## A table of computed volume per atom, formation energy and Young's modulus for crystals of space group Pm that contain carbon

Using PET-MAD-S 1.6 in UPET, we computed the volume per atom, formation energy and Young's modulus of 9 crystals of space group Pm that contain carbon. The table summarizes these results.

```json
[
  {"crystal": "In3Tl5C6", "volume per atom (Å³)": 18.49, "formation energy (eV/atom)": 1.2666, "Young's modulus (GPa)": 104},
  {"crystal": "Si4GeSnPbC5", "volume per atom (Å³)": 13.98, "formation energy (eV/atom)": 0.3653, "Young's modulus (GPa)": 232},
  {"crystal": "TaNb4C2N3", "volume per atom (Å³)": 11.14, "formation energy (eV/atom)": -1.0276, "Young's modulus (GPa)": 441},
  {"crystal": "TaSi5Ge4C2", "volume per atom (Å³)": 16.32, "formation energy (eV/atom)": 0.2629, "Young's modulus (GPa)": 145},
  {"crystal": "ZrHf6TiC2N6", "volume per atom (Å³)": 11.70, "formation energy (eV/atom)": -1.7584, "Young's modulus (GPa)": 365},
  {"crystal": "Ta2WMoCN", "volume per atom (Å³)": 12.91, "formation energy (eV/atom)": -0.5091, "Young's modulus (GPa)": 252},
  {"crystal": "Hf2TaCN2", "volume per atom (Å³)": 11.55, "formation energy (eV/atom)": -1.4910, "Young's modulus (GPa)": 359},
  {"crystal": "Si8GeC7", "volume per atom (Å³)": 11.84, "formation energy (eV/atom)": 0.3939, "Young's modulus (GPa)": 272},
  {"crystal": "GaIn3Tl4C6", "volume per atom (Å³)": 17.78, "formation energy (eV/atom)": 1.1763, "Young's modulus (GPa)": 91}
]
```

At 18.49 Å³, In3Tl5C6 shows the largest volume per atom of the set. TaNb4C2N3 shows the smallest, with 11.14 Å³. A larger volume per atom usually goes with a lower Young's modulus in this set. In3Tl5C6 and GaIn3Tl4C6 form an exception. In3Tl5C6 leads in volume per atom, with 18.49 Å³ against 17.78 Å³. Its Young's modulus is higher nonetheless, with 104 GPa against 91 GPa. We separate the 4 crystals that contain nitrogen from the rest. Their mean volume per atom is 11.82 Å³, against 15.68 Å³ for the others.